Crystals of space group Fm-3m and their volume per atom, maximum zone-centre phonon frequency without LO shift, elastic constant C44 and Young's modulus

We calculate the volume per atom, maximum zone-centre phonon frequency without LO shift, elastic constant C44 and Young's modulus of 8 crystals of space group Fm-3m with PBEsol in Quantum ESPRESSO, and the following table reports the results.

```
crystal,volume per atom (Å³),"max. phonon at Γ, no LO shift (cm⁻¹)",C44 (GPa),Young's modulus (GPa)
Sr3Ga,35.87,117.72,11.86,15
Cs2NaYCl6,30.25,282.87,8.76,29
Li3Bi,18.41,320.46,43.32,55
Sr6GeO8,16.49,479.88,52.85,144
BaSrZr2O6,14.38,822.82,80.94,243
BaCaNb2O6,13.12,753.19,62.19,222
Sr2TaAlO6,11.74,863.34,121.83,286
Mg2RuH6,7.90,1988.78,56.05,136
```

Among these crystals, Mg2RuH6 has the highest maximum zone-centre phonon frequency without LO shift, 1988.78 cm⁻¹, and Sr3Ga the lowest, 117.72 cm⁻¹. The table shows a general tendency for the maximum zone-centre phonon frequency without LO shift to drop as the volume per atom grows. Compare BaSrZr2O6 with BaCaNb2O6. The volume per atom of BaSrZr2O6 is larger (14.38 Å³ against 13.12 Å³), while its maximum zone-centre phonon frequency without LO shift is higher (822.82 cm⁻¹ against 753.19 cm⁻¹).